The following table lists 6 films with (10-10) faces together with their work function and density of states near the Fermi level, values that were obtained from PBEsol calculations carried out in SIESTA. The calculations start from crystal structures that had already been relaxed with LDA.

\begin{tabular}{lrrrr}
\hline
crystal & crystal structure & film & work function (eV) & DOS within 0.2 eV of the Fermi level (states/eV per atom) \\
\hline
NbSiC2(10-10) & P6\_3mc & 8.2 Å & 3.61 & 0.274 \\
ScRuGe(10-10) & P-62m & 11.9 Å & 3.63 & 0.573 \\
Pd2Si(10-10) & P-62m & 22.2 Å & 4.70 & 0.207 \\
MoP(10-10) & NiAs type & 11.0 Å & 4.80 & 0.478 \\
NiCu(10-10) & R-3m & 5.6 Å & 4.83 & 1.320 \\
NiPt(10-10) & R-3m & 5.4 Å & 5.15 & 1.619 \\
\hline
\end{tabular}

As a rough tendency, rather than a strict rule, the density of states near the Fermi level is higher for those crystals whose work function is larger. An exception can be seen in Pd2Si(10-10) compared with NbSiC2(10-10), since Pd2Si(10-10) has a larger work function (4.70 eV as opposed to 3.61 eV) but a lower density of states near the Fermi level (0.207 states/eV per atom as opposed to 0.274 states/eV per atom).